Calculated formation energy, density and mean nearest-neighbour distance of crystals that contain tungsten

The table lists formation energy, density and mean nearest-neighbour distance for 17 crystals that contain tungsten, calculated with optB88-vdW in SIESTA. Mean atomic masses are fixed by the formulas and need no calculation.

| crystal | structure | formation energy (eV/atom) | density (g/cm³) | mean nearest-neighbour distance (Å) | mean atomic mass (u) |
|---|---|---|---|---|---|
| Ta3NbW4 | Pmmm | −0.0858 | 16.687 | 2.79 | 171.39 |
| W2Sn2Te7Se | Pm | −0.0026 | 7.124 | 2.75 | 131.44 |
| Nb2W2Te7Se | Pm | −0.2582 | 7.923 | 2.76 | 127.14 |
| V2W2Te7Se | Pm | −0.1815 | 7.832 | 2.70 | 120.14 |
| VW | CsCl type | −0.0919 | 13.286 | 2.67 | 117.39 |
| Ta3W3C5 | Cm | −0.3320 | 15.084 | 2.18 | 104.95 |
| Ta2NbW3C5 | P1 | −0.3284 | 13.719 | 2.15 | 96.94 |
| Ta5WC6 | C2/m | −0.5898 | 14.418 | 2.23 | 96.72 |
| HfNbW4C6 | P3m1 | −0.2008 | 13.496 | 2.21 | 89.90 |
| ZrW4N5 | I4/m | −0.6544 | 13.544 | 2.12 | 89.66 |
| W3Se4O5 | Amm2 | −1.1911 | 5.794 | 2.04 | 78.95 |
| WMoN2 | P-3m1 | −0.6875 | 12.464 | 2.19 | 76.95 |
| WMoSi4 | Cmme | −0.2602 | 7.763 | 2.62 | 65.36 |
| WMoO5 | I4mm | −2.0713 | 4.758 | 1.88 | 51.40 |
| W2MoO9 | P-3m1 | −2.2880 | 5.983 | 1.91 | 50.64 |
| Ti2WMoSi8 | C222 | −0.3403 | 5.839 | 2.53 | 50.02 |
| TcWO6 | P4/mmm | −1.9903 | 5.704 | 1.89 | 47.10 |

The mean nearest-neighbour distance is largest for Ta3NbW4, at 2.79 Å, and smallest for WMoO5, at 1.88 Å. The formation energy is mostly higher where the mean nearest-neighbour distance is larger. Nb2W2Te7Se and VW break the pattern. The mean nearest-neighbour distance of Nb2W2Te7Se is larger (2.76 Å against 2.67 Å), but its formation energy is lower (−0.2582 eV/atom against −0.0919 eV/atom).